Calculated gap between filled and empty levels and outward shift of the neighbours for point defects in crystals that contain tin

Below you'll find 14 point defects in crystals that contain tin with their gap between filled and empty levels and outward shift of the neighbours. These are calculated values. The method was r2SCAN, run in the unnamed plane-wave code.

\begin{tabular}{lrrrr}
\hline
crystal & crystal structure & defect & gap between filled and empty levels (eV) & mean outward shift of neighbours (Å) \\
\hline
SnSiO4 & P-42\_1m & Sn-on-Si antisite, cell of 24 atoms & 3.168 & 0.171 \\
Si3SnO8 & Immm & O vacancy (site 2 of 3), cell of 47 atoms & 3.108 & 0.082 \\
SiGeSn2O8 & P2 & Sn-on-Ge antisite, cell of 48 atoms & 3.009 & 0.117 \\
Hf3SnSe2S6 & – & S vacancy (next to 2 Hf and 1 Sn), sheet, cell of 35 atoms & 0.733 & 0.196 \\
ZrPtSn2Se4S4 & – & Sn vacancy, sheet, cell of 35 atoms & 0.731 & -0.158 \\
Si3Sn & P-4m2 & Si-on-Sn antisite, +1.6\% biaxial strain in the (001) plane, cell of 32 atoms & 0.562 & -0.174 \\
Si7Ge4Sn & Cm & Sn-on-Si antisite (site 1 of 7), cell of 24 atoms & 0.410 & 0.147 \\
HfSn3O8 & C222 & Sn vacancy (site 1 of 2), cell of 35 atoms & 0.260 & 0.249 \\
Os3Sn15O14 & Cm & Sn vacancy (site 5 of 11), cell of 31 atoms & 0.200 & 0.204 \\
BeSnAs2 & I-42d & As vacancy, cell of 31 atoms & 0.038 & 0.480 \\
Sn3PbO8 & Cmmm & Sn vacancy (site 2 of 2), cell of 23 atoms & 0.000 & 0.037 \\
Si6GeSn3C2 & P3 & Si vacancy (site 2 of 2), cell of 35 atoms & 0.000 & 0.437 \\
In2SnTe & I-42d & Sn-on-Te antisite, cell of 32 atoms & 0.000 & -0.084 \\
GeSnSb2Te5 & Cm & Sb vacancy (site 1 of 2), cell of 35 atoms & 0.000 & 0.123 \\
\hline
\end{tabular}

There is no clear link between gap between filled and empty levels and outward shift of the neighbours among these crystals. With 0.733 eV and 0.731 eV, the S vacancy in Hf3SnSe2S6 and the Sn vacancy in ZrPtSn2Se4S4 are close in gap between filled and empty levels. In outward shift of the neighbours they are not, at 0.196 Å against -0.158 Å. The As vacancy in BeSnAs2 has the largest outward shift of the neighbours in the table, at 0.480 Å. The Si-on-Sn antisite in Si3Sn has the smallest, at -0.174 Å.